Density of states near the Fermi level and maximum atomic spin moment of point defects in crystals that contain chromium

For 13 point defects in crystals that contain chromium, we calculate the density of states near the Fermi level and maximum atomic spin moment with LDA, running the calculations in SIESTA 5.4.2, and collect the results in the table below. The structures come from an earlier relaxation with PBEsol.

```
crystal,crystal structure,defect,DOS within 0.4 eV of the Fermi level (states/eV per atom),max. spin moment of an atom (μB)
MgCr5Se8,F-43m,"Cl-doped, cell of 28 atoms",0.296,3.838
CrAu7,Fm-3m,"Au-on-Cr antisite, cell of 32 atoms",0.331,3.684
CrTe,NiAs type,16.7% I,0.674,3.485
Cr5Te8,C2/m,"Cr interstitial, cell of 27 atoms",0.488,3.036
Cr3NiSb4,P-3m1,6.25% As,0.711,2.854
Cr4FeCuS8,F-43m,6.25% P,0.653,2.833
Cr2FeS4,spinel,"Co-doped, cell of 28 atoms",0.633,2.789
Cr2CuS4,spinel,"Pt-doped, cell of 28 atoms",0.371,2.733
Cr2NiO4,spinel,"Au-doped, cell of 28 atoms",0.521,2.596
Nb3CrS6,P6_322,"N interstitial, cell of 41 atoms",0.328,2.447
NbCrWN3,P3m1,25% Sb,0.507,1.802
CrSi,P2_13,"H interstitial, cell of 33 atoms",0.957,0.007
TaCr3CN3,P3m1,"P-doped, cell of 32 atoms",0.498,0.004
```

We find no obvious pattern linking the density of states near the Fermi level to the maximum atomic spin moment across the table.